# Worked example: mean nearest-neighbour distance and maximum zone-centre phonon frequency without LO shift of crystals of space group Pmn2_1

In this example, 15 crystals of space group Pmn2_1 are compared. Their mean nearest-neighbour distance and maximum zone-centre phonon frequency without LO shift were calculated with SevenNet-l3i5, using SevenNet. The column of mean atomic mass was not produced by the calculations. It is simply worked out from the formula.

| crystal | mean nearest-neighbour distance (Å) | mean atomic mass (u) | max. phonon at Γ, no LO shift (cm⁻¹) |
|---|---|---|---|
| AlBN2 | 1.644 | 16.5 | 960.47 |
| ZnSiO3 | 1.672 | 28.3 | 1186.05 |
| Li2ZnSiS4 | 2.234 | 29.4 | 508.84 |
| GaAlN2 | 1.915 | 31.2 | 705.94 |
| NbVO5 | 1.794 | 32.0 | 945.97 |
| CaPbH4 | 2.288 | 41.9 | 1115.59 |
| Mg2GaAgS4 | 2.372 | 44.3 | 352.05 |
| TiMoSi2 | 2.510 | 50.0 | 421.35 |
| Ti2Ni2SiGe | 2.422 | 52.3 | 365.98 |
| NiPdSi2 | 2.350 | 55.3 | 366.51 |
| Co2AsP | 2.271 | 55.9 | 345.55 |
| CoAuSi2 | 2.307 | 78.0 | 362.62 |
| NiPtSiGe | 2.397 | 88.6 | 320.76 |
| InAlSb2 | 2.737 | 96.3 | 262.42 |
| InCuAgSn | 2.725 | 101.2 | 153.23 |

Of all crystals in the table, ZnSiO3 has the highest maximum zone-centre phonon frequency without LO shift, 1186.05 cm⁻¹, while InCuAgSn has the lowest maximum zone-centre phonon frequency without LO shift, 153.23 cm⁻¹. It can be seen that maximum zone-centre phonon frequency without LO shift and mean atomic mass mostly run in opposite directions: the crystals with a higher maximum zone-centre phonon frequency without LO shift usually have a lower mean atomic mass. The trend does not hold everywhere. Compared with Li2ZnSiS4, CaPbH4 has a higher maximum zone-centre phonon frequency without LO shift (1115.59 cm⁻¹ against 508.84 cm⁻¹), but its mean atomic mass is higher (41.9 u against 29.4 u). A further exception is found for NiPdSi2 and Mg2GaAgS4. The higher maximum zone-centre phonon frequency without LO shift is held by NiPdSi2 (366.51 cm⁻¹ against 352.05 cm⁻¹), yet its mean atomic mass is higher: 55.3 u compared with 44.3 u for Mg2GaAgS4.